Using PBE in SIESTA, we calculated the degree of spin polarisation near the Fermi level, density of states near the Fermi level and net spin moment per atom of 16 crystals of space group Fm-3m that contain oxygen, and the results are collected in the table below. The mean atomic mass is given by the formula of each crystal, not by the calculations.

```
crystal    degree of spin polarisation (%)  DOS within 0.2 eV of the Fermi level (states/eV per atom)  net moment per atom (μB)  mean atomic mass (u)
Sr2MnCoO6                               19                                                       0.69                      0.59                    39
BaSrRu2O6                                4                                                       0.51                      0.36                    52
Ba2NaRuO6                               44                                                       0.50                      0.06                    49
Ba2NaOsO6                               37                                                       0.50                      0.05                    58
Ba2ZnOsO6                               91                                                       0.47                      0.20                    63
Ba2RuSnO6                               80                                                       0.47                      0.24                    59
La2CrFeO6                               21                                                       0.47                      0.75                    48
KHf2TiO6                                95                                                       0.38                      0.10                    54
ZrFePb2O6                              100                                                       0.37                      0.20                    66
Sr2ZrFeO6                              100                                                       0.36                      0.20                    42
Ba2MgIrO6                               22                                                       0.35                      0.26                    59
Ba2NbRuO6                               84                                                       0.34                      0.10                    56
Ca2ZrFeO6                              100                                                       0.34                      0.20                    32
Ba2ZrRuO6                               97                                                       0.27                      0.20                    56
La2MnFeO6                              100                                                       0.26                      0.70                    48
Ba2FeMoO6                              100                                                       0.21                      0.40                    52
```

Averaged over the 4 crystals that contain zirconium, the degree of spin polarisation near the Fermi level is 99 %. For the others, it is 58 %. The density of states near the Fermi level and the degree of spin polarisation near the Fermi level pull in opposite directions for most of these crystals, a higher density of states near the Fermi level generally coming with a lower degree of spin polarisation near the Fermi level. The trend is not without exceptions. The density of states near the Fermi level of Ba2ZnOsO6 is higher than that of Ba2MgIrO6, 0.47 states/eV per atom compared with 0.35 states/eV per atom, but the degree of spin polarisation near the Fermi level of Ba2ZnOsO6 is higher: 91 % against 22 %.